## Calculated minimum optical phonon frequency, lattice thermal conductivity at 300 K, band gap and mean nearest-neighbour distance of crystals that contain titanium

The table lists the minimum optical phonon frequency, lattice thermal conductivity at 300 K, band gap and mean nearest-neighbour distance of 12 crystals that contain titanium, calculated with r2SCAN in the unnamed code.

\begin{tabular}{lrrrrr}
\hline
crystal & structure & min. optical phonon at Γ (cm⁻¹) & lattice thermal conductivity at 300 K (W/(m K)) & band gap (eV) & mean nearest-neighbour distance (Å) \\
\hline
TiSi3O8 & Cmmm & 156.48 & 25.74 & 2.2 & 1.7882 \\
TiGeO4 & Pmc2\_1 & 92.84 & 9.02 & 3.2 & 1.8095 \\
HfTiGe2O8 & I-4 & 150.65 & 6.07 & 3.0 & 1.8196 \\
Ti2N2O & I4/mmm & 207.47 & 25.41 & 1.0 & 1.8842 \\
TiO2 & P2\_1/c & 132.56 & 9.82 & 2.7 & 1.9061 \\
HfTi3O8 & C222 & 76.48 & 4.23 & 2.7 & 1.9405 \\
Ti3N2O3 & Cmcm & 128.06 & 9.96 & 1.9 & 1.9559 \\
CaTi2PbO6 & Pmm2 & 83.88 & 3.87 & 2.8 & 1.9599 \\
Ba2HfTiO6 & P4mm & 93.28 & 7.02 & 2.9 & 2.1416 \\
Ba2HfTiO6 & Fm-3m & 123.12 & 7.57 & 2.9 & 2.1792 \\
Ba3TiSn2O9 & P-3m1 & 99.19 & 6.85 & 3.3 & 2.1903 \\
TiSnS4 & I-4 & 80.80 & 1.92 & 1.3 & 2.2962 \\
\hline
\end{tabular}

The lattice thermal conductivity at 300 K and the minimum optical phonon frequency tend to rise together. The tendency does not hold for TiGeO4 and HfTiGe2O8. Although TiGeO4 has the higher lattice thermal conductivity at 300 K of the two (9.02 W/(m K), 6.07 W/(m K)), its minimum optical phonon frequency of 92.84 cm⁻¹ is lower than the 150.65 cm⁻¹ of HfTiGe2O8. At 25.74 W/(m K), the lattice thermal conductivity at 300 K of TiSi3O8 is the highest in the table. That of TiSnS4, 1.92 W/(m K), is the lowest. Calculations of this kind do not show whether all of these crystals can be made, and some exist only on paper.